The table lists net spin moments per atom for 12 crystals of three elements, calculated with PBE in GPAW 26.7.0. Mean atomic masses are taken from the formulas, not from the calculations.

```
crystal   structure  net moment per atom (μB)  mean atomic mass (u)
NbVTe5         Amm2                       0.3                   112
Fe5NiTe6      P-3m1                       0.8                    92
AlCoMo6        Pm-3                       0.1                    83
V3In3As8         Pm                       0.1                    78
Mn2CoSn       F-43m                       1.8                    72
Fe4PdRu        Cmme                       1.9                    72
Mn2ZnCu      P4/mmm                       1.7                    60
Ti2CoCu        P4mm                       0.2                    55
CoSnO2         Pmmm                       0.0                    52
SrCoO2       P4/mmm                       0.5                    45
Mn3BiO8        R-3m                       0.7                    42
ZrVH3          Cmcm                       0.1                    29
```

A relation between mean atomic mass and net spin moment per atom cannot be made out from these values. The net spin moment per atom is largest for Fe4PdRu (1.9 μB) and smallest for CoSnO2 (0.0 μB). Among the 3 crystals that contain manganese, the net spin moment per atom averages 1.4 μB. The other crystals average 0.4 μB.